**Calculated density of states near the Fermi level and work function of films that contain platinum**

This step of the workflow collects the density of states near the Fermi level and work function of 11 films that contain platinum, each calculated with PBE using VASP. Before these calculations, the structures had been relaxed with a different method, PBEsol.

| crystal | crystal structure | film | DOS within 0.2 eV of the Fermi level (states/eV per atom) | work function (eV) |
|---|---|---|---|---|
| PtBi2(100) | I4/mmm | 8.5 Å | 0.466 | 4.324 |
| Al2Pt(311) | antifluorite | 10.7 Å | 0.470 | 4.364 |
| La3Sc2Pt10Si5Ge5(010) | – | 11 Å, Sc at the surface | 0.522 | 4.461 |
| PdPtGe2(100) | Pmn2_1 | 7.3 Å | 0.431 | 4.587 |
| CoPtSi2(100) | Pmn2_1 | 10.3 Å | 0.385 | 4.732 |
| NiPtGe(100) | Pmmn | 9.8 Å | 0.546 | 4.737 |
| PtTe2(10-10) | CdI2 type | 10.5 Å | 0.340 | 4.816 |
| Co3Ni5Pt2Si20(11-20) | – | 9 Å, Pt at the surface | 0.277 | 4.854 |
| PtIrSi2(010) | P2_1/m | 7.1 Å | 0.453 | 4.869 |
| AuPt(101) | P4/mmm | 9.1 Å | 0.950 | 5.181 |
| Pt3Ge(010) | C2/m | 11.7 Å | 0.615 | 5.250 |

In this table, the work function and the density of states near the Fermi level show no clear relation to each other. Looking at the density of states near the Fermi level column, AuPt(101) comes out on top with 0.950 states/eV per atom and Co3Ni5Pt2Si20(11-20) at the bottom with 0.277 states/eV per atom.